**Table of Debye temperature, mean nearest-neighbour distance and bulk modulus, crystals of space group P3m1**

For 11 crystals of space group P3m1, the Debye temperature, mean nearest-neighbour distance and bulk modulus were calculated with PET-OMAD-S in UPET 0.3.1. The values are given below.

<table>
<tr><th>crystal</th><th>elastic Debye temperature (K)</th><th>mean nearest-neighbour distance (Å)</th><th>bulk modulus (GPa)</th></tr>
<tr><td>Ga2InBi2Sb</td><td>169</td><td>2.722</td><td>40.4</td></tr>
<tr><td>GePb5C4</td><td>199</td><td>2.335</td><td>72.5</td></tr>
<tr><td>BeCd2Se3</td><td>215</td><td>2.427</td><td>55.8</td></tr>
<tr><td>Ge2SnTe2Se</td><td>223</td><td>2.849</td><td>39.5</td></tr>
<tr><td>MgZn3Te2S2</td><td>256</td><td>2.462</td><td>54.7</td></tr>
<tr><td>Si5Sn</td><td>405</td><td>2.385</td><td>75.5</td></tr>
<tr><td>AlB2SbAs2</td><td>417</td><td>2.201</td><td>89.1</td></tr>
<tr><td>Si7Sn</td><td>433</td><td>2.384</td><td>79.4</td></tr>
<tr><td>Ga6AsPN4</td><td>445</td><td>2.032</td><td>120.7</td></tr>
<tr><td>Ta3VC2N2</td><td>556</td><td>2.182</td><td>294.8</td></tr>
<tr><td>B8P7N</td><td>1047</td><td>1.831</td><td>177.4</td></tr>
</table>

Where the mean nearest-neighbour distance is larger, the bulk modulus is mostly lower. Si5Sn and GePb5C4 run against this. Si5Sn has the larger mean nearest-neighbour distance (2.385 Å against 2.335 Å), but its bulk modulus, 75.5 GPa, is higher than the 72.5 GPa of GePb5C4. Averaged over the 3 crystals that contain nitrogen, the bulk modulus is 197.6 GPa. Over the remaining crystals it is 63.4 GPa. It is not shown by these calculations that all of the crystals can be made. Some exist only on paper.